## The volume per atom, density and band gap of crystals that contain oxygen

Calculations with VASP at the SCAN level furnish the volume per atom, density and band gap of the 11 crystals that contain oxygen collected in the following table. The mean atomic mass requires no calculation, being determined by the composition.

| crystal | structure | volume per atom (Å³) | mean atomic mass (u) | density (g/cm³) | band gap (eV) |
|---|---|---|---|---|---|
| Sr2CrWO6 | P4/mmm | 12.115 | 50.7 | 6.950 | 0.000 |
| NbOF2 | P4/mmm | 16.435 | 36.7 | 3.711 | 0.000 |
| CsO2 | I4/mmm | 22.776 | 55.0 | 4.008 | 0.000 |
| ZnCdO2 | P3m1 | 13.937 | 52.4 | 6.249 | 0.330 |
| SnPbBi2O6 | Pmm2 | 16.711 | 84.0 | 8.346 | 1.010 |
| AlGaO3 | I4/mcm | 9.310 | 28.9 | 5.162 | 1.029 |
| SrTiO3 | P4mm | 11.953 | 36.7 | 5.098 | 2.246 |
| Ba2ZrSnO6 | P4/mmm | 14.470 | 58.1 | 6.663 | 2.962 |
| MgZrTiO5 | Amm2 | 12.384 | 30.4 | 4.079 | 3.410 |
| Ba2ZrHfO6 | Fm-3m | 14.570 | 64.0 | 7.298 | 3.890 |
| SrHfO3 | P4mm | 13.711 | 62.8 | 7.608 | 4.289 |

At 8.346 g/cm³, the density of SnPbBi2O6 is the highest in the table, whereas that of NbOF2, at 3.711 g/cm³, is the lowest. In most cases, the crystal with the higher density of a given pair is also the one with the higher mean atomic mass. The tendency does not hold for AlGaO3 and CsO2. Although the density of AlGaO3 is higher (5.162 g/cm³ as against 4.008 g/cm³), its mean atomic mass of 28.9 u is lower than the 55.0 u of CsO2. Although its atoms are heavier, CsO2 is less dense than AlGaO3. This follows entirely from the volume per atom, which is 22.776 Å³ for CsO2 but only 9.310 Å³ for AlGaO3. CsO2 and MgZrTiO5 have almost the same density (4.008 g/cm³ and 4.079 g/cm³), but clearly different mean atomic masses: 55.0 u and 30.4 u.